**Calculated formation energy, mean nearest-neighbour distance and density for crystals that contain tin**

Here we have 19 crystals that contain tin, and the table gives their formation energy, mean nearest-neighbour distance and density as we calculate them with PET-MAD-S 1.6 in UPET. We don't compute the mean atomic mass. It follows directly from the chemical formula.

| crystal | structure | formation energy (eV/atom) | mean nearest-neighbour distance (Å) | density (g/cm³) | mean atomic mass (u) |
|---|---|---|---|---|---|
| Si6GeSnC8 | Cm | -0.046 | 1.90 | 4.2 | 28.5 |
| Si3GeSnC3 | Pm | 0.410 | 1.94 | 4.2 | 39.0 |
| SiSnC | Cm | 0.432 | 2.03 | 4.9 | 52.9 |
| Si2Ge3Sn2C | R3m | 0.264 | 2.30 | 5.0 | 65.4 |
| GeSn4C | Cm | 0.424 | 2.30 | 6.1 | 93.2 |
| Si2Ge5Sn | P3m1 | 0.058 | 2.44 | 4.7 | 67.3 |
| Si2GeSn | Pmm2 | 0.098 | 2.45 | 4.3 | 61.9 |
| Sn7C | P-43m | 0.386 | 2.49 | 5.9 | 105.4 |
| CaMgZn2Sn2Se8 | C2 | -0.891 | 2.52 | 4.4 | 76.0 |
| Cu3AgHg2Sn2Te8 | C2 | -0.192 | 2.65 | 6.5 | 122.4 |
| Sn3As4 | Fd-3m | 0.121 | 2.70 | 5.8 | 93.7 |
| Zn2Sn | antifluorite | 0.150 | 2.75 | 6.5 | 83.2 |
| ZnSn2Pb3Se6 | P4mm | -0.524 | 2.81 | 7.0 | 116.5 |
| Sc4GeSnTe8 | C222 | -0.981 | 2.91 | 5.4 | 99.4 |
| Sn6TeSe2S3 | P4/mmm | -0.359 | 2.97 | 5.6 | 91.2 |
| InAuSn | I4mm | -0.009 | 2.98 | 10.4 | 143.5 |
| In5Sn7 | I4mm | 0.144 | 3.00 | 6.6 | 117.1 |
| CsRbSnI5Br | Imm2 | -1.260 | 3.09 | 4.5 | 116.8 |
| In7Sn | P-6m2 | 0.042 | 3.30 | 7.3 | 115.3 |

If we compare any two crystals, the one with the higher mean atomic mass most often has the larger mean nearest-neighbour distance as well. Take Cu3AgHg2Sn2Te8 and Sn6TeSe2S3. The mean atomic mass of Cu3AgHg2Sn2Te8 is higher, 122.4 u against 91.2 u, but its mean nearest-neighbour distance, 2.65 Å, is smaller than that of Sn6TeSe2S3, 2.97 Å. Sn7C and Zn2Sn break the pattern too: Sn7C has the higher mean atomic mass (105.4 u against 83.2 u), yet its mean nearest-neighbour distance is smaller, 2.49 Å against 2.75 Å. If we scan the mean nearest-neighbour distance column, In7Sn comes out on top and Si6GeSnC8 ends up at the bottom.